Here 7 point defects in crystals that contain lanthanum are compared by their density of states near the Fermi level and distance to the site's neighbours, each value calculated with PBE as implemented in Quantum ESPRESSO 7.5.

```
crystal      crystal structure                      defect  DOS within 0.4 eV of the Fermi level (states/eV per atom)  mean distance to neighbours (Å)
LaRu3Si2                P6/mmm                      25% Ga                                                       0.91                             2.54
LaCo2Ge2                I4/mmm                      25% Bi                                                       0.84                             2.61
LaFeSi                  P4/nmm  Co-doped, cell of 24 atoms                                                       0.80                             2.34
LaIr2              cubic Laves                      25% Cu                                                       0.73                             2.66
La2Pd3IrGe4               P4mm                      25% Zn                                                       0.64                             2.55
LaPt2Si2                P4/nmm                    12.5% Pd                                                       0.49                             2.54
LaNiBN                  P4/nmm                       25% F                                                       0.48                             2.42
```

If the crystals are sorted by density of states near the Fermi level, the distance to the site's neighbours column does not follow in any clear way.